Calculated electron affinity, band gap and ionisation energy of films with (11-20) faces

The table below lists electron affinity, band gap and ionisation energy for 17 films with (11-20) faces, all calculated at the WC level with GPAW. All structures come from an earlier relaxation with r2SCAN.

| crystal | crystal structure | film | electron affinity (eV) | band gap (eV) | ionisation energy (eV) |
|---|---|---|---|---|---|
| AlBN2(11-20) | P3m1 | 10.0 Å | 2.3 | 2.8 | 5.1 |
| Ba2TlPCl2(11-20) | P-6m2 | 6.7 Å | 2.5 | 0.2 | 2.7 |
| Ca2TeSe(11-20) | R3m | 4.7 Å | 2.7 | 2.6 | 5.3 |
| YTlS2(11-20) | R-3m | 4.0 Å | 3.0 | 2.5 | 5.5 |
| MgZnSeS(11-20) | R3m | 4.0 Å | 3.2 | 3.2 | 6.4 |
| HfSiC2(11-20) | P3m1 | 5.0 Å | 3.3 | 0.4 | 3.7 |
| MgPbSe2(11-20) | R-3m | 8.1 Å | 3.4 | 1.7 | 5.2 |
| ZnPbS2(11-20) | R3m | 7.8 Å | 3.5 | 1.7 | 5.2 |
| ZnCdSe2(11-20) | R3m | 4.1 Å | 3.5 | 2.3 | 5.8 |
| Zn2BeSeS2(11-20) | P3m1 | 5.6 Å | 3.6 | 2.4 | 6.0 |
| InAlSb2(11-20) | P3m1 | 8.9 Å | 3.9 | 1.0 | 4.9 |
| B3SbAs2(11-20) | P3m1 | 3.5 Å | 3.9 | 1.2 | 5.1 |
| HgZnTe2(11-20) | R3m | 6.7 Å | 3.9 | 1.1 | 5.1 |
| InSb(11-20) | wurtzite | 6.9 Å | 4.1 | 0.8 | 4.9 |
| Ga2AsN(11-20) | R3m | 7.2 Å | 4.3 | 0.6 | 4.9 |
| GaInAsN(11-20) | P3m1 | 5.6 Å | 4.7 | 0.5 | 5.2 |
| B3AsP2(11-20) | P3m1 | 8.1 Å | 4.9 | 0.5 | 5.4 |

At 6.4 eV, the ionisation energy of MgZnSeS(11-20) is the highest in the set, while Ba2TlPCl2(11-20) comes lowest with 2.7 eV. In general, the ionisation energy is higher where the band gap is larger, with some exceptions.

For AlBN2(11-20) and B3AsP2(11-20), things go the other way: AlBN2(11-20) leads in band gap with 2.8 eV against 0.5 eV, but its ionisation energy is lower, at 5.1 eV compared with 5.4 eV. The 5 crystals that contain selenium have a mean ionisation energy of 5.7 eV, and the others one of 4.8 eV.